## Crystals that contain potassium: band gap and volume per atom

Below are the band gap and volume per atom of 12 crystals that contain potassium, each calculated with PBEsol using VASP.

| crystal | structure | band gap (eV) | volume per atom (Å³) |
|---|---|---|---|
| CsKPO3F | Pnma | 4.73 | 18.08 |
| KTaO3 | C2/m | 3.60 | 15.71 |
| KLiH2O2 | Pm | 3.12 | 12.47 |
| KNa5Sb2O8 | P2 | 2.23 | 12.95 |
| K2NaLiTa4O12 | Amm2 | 2.23 | 12.53 |
| K6NbPSe8 | R3 | 1.85 | 30.72 |
| K5AgS3 | P-62m | 1.14 | 32.04 |
| K2Sn2O3 | I2_13 | 1.07 | 20.54 |
| K2AgBiI6 | Fm-3m | 0.59 | 41.93 |
| KTaS3 | R3m | 0.21 | 22.64 |
| K5NaP2 | P3m1 | 0.20 | 32.75 |
| KSnI2Br | P4/mmm | 0.00 | 42.76 |

Of all entries, KSnI2Br shows the largest volume per atom, 42.76 Å³. At the other end is KLiH2O2, with 12.47 Å³. As a rule, the volume per atom is smaller where the band gap is larger, with some exceptions. Compare CsKPO3F with K2NaLiTa4O12: CsKPO3F has the larger band gap (4.73 eV versus 2.23 eV), but a volume per atom (18.08 Å³) that is larger than that of K2NaLiTa4O12 (12.53 Å³).